Calculated density, volume per atom and band gap for crystals that contain gallium

For 11 crystals that contain gallium, we calculated the density, volume per atom and band gap with r2SCAN in VASP, and the results are gathered in the table below. The mean atomic mass is not a calculated result. It follows directly from the chemical formula.

| crystal | structure | density (g/cm³) | mean atomic mass (u) | volume per atom (Å³) | band gap (eV) |
|---|---|---|---|---|---|
| Al2GaBi3 | Imm2 | 6.456 | 125 | 32.177 | 0.0 |
| Zn2GaPt | F-43m | 11.334 | 99 | 14.489 | 0.0 |
| Ga3InHg2Se8 | C2 | 5.929 | 97 | 27.143 | 1.2 |
| AlGaInSb2As | Pm | 5.084 | 88 | 28.847 | 0.2 |
| Ga3Sb2As5 | Imm2 | 4.959 | 83 | 27.703 | 0.8 |
| GaSb2As2P | I-4m2 | 4.975 | 82 | 27.486 | 0.0 |
| GaIn4As3N8 | P3m1 | 6.135 | 54 | 14.647 | 0.0 |
| Na3Ga2In3N6 | P-6 | 5.221 | 45 | 14.470 | 0.0 |
| GaN | P6_3/mmc | 6.189 | 42 | 11.233 | 1.8 |
| LiGa | Fd-3m | 4.342 | 38 | 14.660 | 0.0 |
| ScAl3Ga2N6 | Cm | 4.255 | 29 | 11.363 | 3.6 |

Al2GaBi3 has the largest volume per atom of the table, 32.177 Å³. At the other end is GaN, with 11.233 Å³. There is a general tendency for the mean atomic mass to be higher in crystals whose volume per atom is larger.

Not every pair follows this. Although GaSb2As2P has a larger volume per atom than Zn2GaPt (27.486 Å³ against 14.489 Å³), its mean atomic mass is lower (82 u against 99 u). Although Zn2GaPt and Na3Ga2In3N6 share nearly the same volume per atom, 14.489 Å³ and 14.470 Å³, they differ clearly in mean atomic mass, which is 99 u for Zn2GaPt and 45 u for Na3Ga2In3N6. Averaged over the 4 crystals that contain nitrogen, the volume per atom is 12.928 Å³, compared with 24.644 Å³ for the remaining crystals.